# Calculated minimum direct gap, electron affinity and ionisation energy of films with (10-10) faces

This table covers 6 films with (10-10) faces. For each crystal it gives the minimum direct gap, electron affinity and ionisation energy. The values come from calculations with WC in GPAW. Structure relaxation was done separately, with r2SCAN.

```
crystal	crystal structure	film	minimum direct gap (eV)	electron affinity (eV)	ionisation energy (eV)
GaSb(10-10)	wurtzite	11.2 Å	0.63	4.10	4.5
SiC(10-10)	wurtzite	8.0 Å, H-capped	3.10	2.09	4.9
Mg3Zn2CdTe6(10-10)	P31m	20.1 Å	1.65	3.86	5.5
CdSe(10-10)	wurtzite	15.2 Å	0.97	4.72	5.7
ZnO(10-10)	wurtzite	11.4 Å	0.86	4.90	5.8
MgS(10-10)	wurtzite	13.9 Å	3.12	3.34	6.4
```

MgS(10-10) has the largest minimum direct gap, with 3.12 eV. GaSb(10-10) has the smallest, with 0.63 eV. The minimum direct gap and the electron affinity tend to move in opposite directions. There may be exceptions. Not every pair follows the trend. For CdSe(10-10), the minimum direct gap is 0.97 eV and the electron affinity is 4.72 eV. For GaSb(10-10), they are 0.63 eV and 4.10 eV. So CdSe(10-10) has the larger minimum direct gap but the larger electron affinity.